Crystals of space group Fddd, minimum direct gaps

Calculated minimum direct gaps of 6 crystals of space group Fddd are given below. Method: LAK. Program: VASP. All crystal structures come from a prior relaxation with PBE. Unlike the other values, the mean atomic mass is not computed. It is derived from the formula.

| crystal | minimum direct gap (eV) | mean atomic mass (u) |
|---|---|---|
| Rb2Pd3Te4 | 0.82 | 111.2 |
| Rb2Pd3Se4 | 1.32 | 89.6 |
| Rb2Pd3S4 | 1.71 | 68.7 |
| Ag2SO4 | 1.92 | 44.5 |
| K2TaAgS4 | 2.87 | 61.9 |
| Na2SeO4 | 4.04 | 27.0 |

Minimum direct gap ranges from 0.82 eV for Rb2Pd3Te4 to 4.04 eV for Na2SeO4. The table shows a tendency toward a lower mean atomic mass in crystals with a larger minimum direct gap. One exception: K2TaAgS4, with minimum direct gap 2.87 eV, has a mean atomic mass of 61.9 u, while Ag2SO4, with minimum direct gap 1.92 eV, has 44.5 u. So K2TaAgS4 has the larger minimum direct gap but its mean atomic mass is higher. With only one element changing down its group, the minimum direct gap drops at each step (Rb2Pd3S4 1.71 eV, Rb2Pd3Se4 1.32 eV, Rb2Pd3Te4 0.82 eV).